The following table contains the calculated distance to the site's neighbours, substitution energy, change in volume per atom and maximum gap near the Fermi level for 7 point defects in crystals that contain tin. All values were obtained with rVV10 in the unnamed plane-wave code.

```json
[
  {"crystal": "GeSnO2", "crystal structure": "P4/nmm", "defect": "N-doped, cell of 32 atoms", "mean distance to neighbours (Å)": 2.05, "substitution energy (eV)": 3.619, "change in volume (%)": -0.989, "max. gap near the Fermi level (eV)": 0.86},
  {"crystal": "Ge4SnTe4S", "crystal structure": "R3m", "defect": "Sb-doped, cell of 30 atoms", "mean distance to neighbours (Å)": 2.80, "substitution energy (eV)": 0.773, "change in volume (%)": -0.099, "max. gap near the Fermi level (eV)": 0.50},
  {"crystal": "GeSnBi4Te8", "crystal structure": "C2/m", "defect": "Sb-doped, cell of 28 atoms", "mean distance to neighbours (Å)": 3.07, "substitution energy (eV)": 0.678, "change in volume (%)": -0.767, "max. gap near the Fermi level (eV)": 0.27},
  {"crystal": "SnS2", "crystal structure": "P6_3mc", "defect": "Rh-doped, cell of 24 atoms", "mean distance to neighbours (Å)": 2.43, "substitution energy (eV)": 0.146, "change in volume (%)": -4.185, "max. gap near the Fermi level (eV)": 0.53},
  {"crystal": "Pt2Sn3S10", "crystal structure": "C2/m", "defect": "Br-doped, cell of 45 atoms", "mean distance to neighbours (Å)": 2.90, "substitution energy (eV)": 0.065, "change in volume (%)": 0.947, "max. gap near the Fermi level (eV)": 0.79},
  {"crystal": "Ge7SnSe8", "crystal structure": "Cm", "defect": "Cl-doped, cell of 32 atoms", "mean distance to neighbours (Å)": 2.90, "substitution energy (eV)": -0.100, "change in volume (%)": -0.622, "max. gap near the Fermi level (eV)": 0.73},
  {"crystal": "SnSb2Te4", "crystal structure": "R-3m", "defect": "I-doped, cell of 28 atoms", "mean distance to neighbours (Å)": 3.26, "substitution energy (eV)": -0.184, "change in volume (%)": 1.496, "max. gap near the Fermi level (eV)": 0.27}
]
```

Crystals with a larger maximum gap near the Fermi level generally had a smaller distance to the site's neighbours, although the trend was not strict. The trend was broken by Br-doped Pt2Sn3S10 and Rh-doped SnS2: although the maximum gap near the Fermi level was larger for Br-doped Pt2Sn3S10 (0.79 eV) than for Rh-doped SnS2 (0.53 eV), the distance to the site's neighbours of Br-doped Pt2Sn3S10 was larger, at 2.90 Å against 2.43 Å.